For 9 crystals that contain oxygen, the effective hole mass, effective electron mass and band gap were calculated with GLLB-SC, using GPAW 26.7.0. The results are collected in the following table. Before these calculations, the structures had been relaxed with a different method, r2SCAN.

| crystal | structure | hole mass (mₑ) | electron mass (mₑ) | band gap (eV) |
|---|---|---|---|---|
| CaTiPb2O6 | P4mm | 0.866 | 0.441 | 1.571 |
| ZnO | P4_2/mnm | 0.520 | 0.253 | 2.354 |
| TaVO5 | P2_1/m | 2.841 | 3.385 | 3.015 |
| AgCNO | R3m | 1.361 | 0.718 | 3.882 |
| Mg2ZnO3 | P-3m1 | 1.237 | 0.390 | 5.652 |
| ZrSi2GeO8 | C2/m | 1.848 | 0.466 | 5.883 |
| ZrSi3O8 | C2/m | 1.720 | 1.223 | 6.101 |
| Si3GeO8 | Pmmm | 1.418 | 0.484 | 6.603 |
| SiGe3O8 | C2 | 3.497 | 0.562 | 6.901 |

Of all the crystals listed, SiGe3O8 had the largest band gap and CaTiPb2O6 the smallest. As a tendency, the band gap increased along with the effective hole mass across the table. An exception was found in TaVO5 and Si3GeO8. Although the effective hole mass was larger for TaVO5 (2.841 mₑ) than for Si3GeO8 (1.418 mₑ), the band gap of TaVO5 was smaller: 3.015 eV against 6.603 eV.